Data set on films with (10-10) faces that contain indium: mean nearest-neighbour distance and surface energy

The table below lists the mean nearest-neighbour distance and surface energy of 16 films with (10-10) faces that contain indium, as calculated with PET-MAD-S 1.6 in UPET.

| crystal | crystal structure | film | mean nearest-neighbour distance (Å) | surface energy (J/m²) |
|---|---|---|---|---|
| In(10-10) | R-3m | 9.3 Å | 3.129 | 0.4 |
| Al5InN6(10-10) | P31m | 14.4 Å | 1.875 | 2.3 |
| InBi(10-10) | NiAs type | 14.4 Å | 3.058 | 0.4 |
| Al2In(10-10) | CdI2 type | 13.3 Å | 2.809 | 0.4 |
| YIn2N3(10-10) | P-3m1 | 5.9 Å | 2.154 | 2.5 |
| Ti3In3Ir2(10-10) | P-62m | 6.3 Å | 2.606 | 2.1 |
| InTl(10-10) | R-3m | 7.0 Å | 3.300 | 0.3 |
| Ga2InN3(10-10) | P-3m1 | 5.3 Å | 1.901 | 2.1 |
| Sc2In(10-10) | P6_3/mmc | 17.3 Å | 2.969 | 1.4 |
| In3Pd2(10-10) | P-3m1 | 8.0 Å | 2.686 | 1.2 |
| La3ScIn2(10-10) | P-3m1 | 14.4 Å | 3.215 | 1.0 |
| AlGa3In2N6(10-10) | P31m | 14.8 Å | 1.934 | 1.6 |
| InAs(10-10) | wurtzite | 3.7 Å | 2.601 | 0.4 |
| AlGa3In2As6(10-10) | P31m | 12.3 Å | 2.471 | 0.5 |
| InN(10-10) | wurtzite | 6.1 Å | 2.065 | 1.3 |
| InP(10-10) | wurtzite | 14.6 Å | 2.522 | 0.6 |

Of the crystals listed, YIn2N3(10-10) has the highest surface energy, 2.5 J/m², and InTl(10-10) has the lowest surface energy, 0.3 J/m². When the crystals are compared in pairs, the one with the higher surface energy usually has the smaller mean nearest-neighbour distance. This does not hold for Sc2In(10-10) compared with AlGa3In2As6(10-10). With a higher surface energy, 1.4 J/m² versus 0.5 J/m², Sc2In(10-10) nonetheless has a larger mean nearest-neighbour distance, 2.969 Å versus 2.471 Å. A further exception is found for La3ScIn2(10-10) and InAs(10-10): La3ScIn2(10-10) has the higher surface energy (1.0 J/m² against 0.4 J/m²), yet its mean nearest-neighbour distance is larger than that of InAs(10-10) (3.215 Å against 2.601 Å).